# A comparison of mean nearest-neighbour distance, density of states near the Fermi level, density and Fermi velocity across crystals of two elements

Listed below are 8 crystals of two elements, each with its mean nearest-neighbour distance, density of states near the Fermi level, density and Fermi velocity, all calculated with r2SCAN+SOC as implemented in the unnamed code.

```json
[
  {"crystal": "ThSi", "structure": "P6_3/mmc", "mean nearest-neighbour distance (Å)": 2.93, "DOS within 0.2 eV of the Fermi level (states/eV per atom)": 0.3, "density (g/cm³)": 6.411, "mean Fermi velocity (×10⁵ m/s)": 2.776},
  {"crystal": "InMo3", "structure": "P4/mmm", "mean nearest-neighbour distance (Å)": 2.75, "DOS within 0.2 eV of the Fermi level (states/eV per atom)": 0.6, "density (g/cm³)": 9.829, "mean Fermi velocity (×10⁵ m/s)": 3.412},
  {"crystal": "Pt3Ru", "structure": "P4/mmm", "mean nearest-neighbour distance (Å)": 2.71, "DOS within 0.2 eV of the Fermi level (states/eV per atom)": 1.2, "density (g/cm³)": 19.221, "mean Fermi velocity (×10⁵ m/s)": 3.546},
  {"crystal": "Hf2Ag", "structure": "I4/mmm", "mean nearest-neighbour distance (Å)": 3.00, "DOS within 0.2 eV of the Fermi level (states/eV per atom)": 0.4, "density (g/cm³)": 12.609, "mean Fermi velocity (×10⁵ m/s)": 4.793},
  {"crystal": "RuMo", "structure": "WC type", "mean nearest-neighbour distance (Å)": 2.73, "DOS within 0.2 eV of the Fermi level (states/eV per atom)": 0.8, "density (g/cm³)": 11.260, "mean Fermi velocity (×10⁵ m/s)": 5.237},
  {"crystal": "ZrP2", "structure": "P6/mmm", "mean nearest-neighbour distance (Å)": 2.54, "DOS within 0.2 eV of the Fermi level (states/eV per atom)": 0.5, "density (g/cm³)": 5.175, "mean Fermi velocity (×10⁵ m/s)": 7.755},
  {"crystal": "ZrC2", "structure": "P6/mmm", "mean nearest-neighbour distance (Å)": 2.07, "DOS within 0.2 eV of the Fermi level (states/eV per atom)": 0.3, "density (g/cm³)": 6.490, "mean Fermi velocity (×10⁵ m/s)": 8.550},
  {"crystal": "CuAu", "structure": "P4/mmm", "mean nearest-neighbour distance (Å)": 2.69, "DOS within 0.2 eV of the Fermi level (states/eV per atom)": 0.3, "density (g/cm³)": 14.981, "mean Fermi velocity (×10⁵ m/s)": 10.680}
]
```

The mean nearest-neighbour distance and the Fermi velocity move in opposite directions in most cases, though not in every pair of crystals. One departure concerns Hf2Ag and InMo3. With a mean nearest-neighbour distance of 3.00 Å, Hf2Ag exceeds InMo3 (2.75 Å), while its Fermi velocity, at 4.793 ×10⁵ m/s, is higher than that of InMo3, at 3.412 ×10⁵ m/s. With a mean nearest-neighbour distance of 2.71 Å, Pt3Ru closely matches CuAu (2.69 Å), but the Fermi velocity of Pt3Ru, 3.546 ×10⁵ m/s, is clearly distinct from the 10.680 ×10⁵ m/s of CuAu. The mean nearest-neighbour distance is largest for Hf2Ag, at 3.00 Å, and smallest for ZrC2, at 2.07 Å.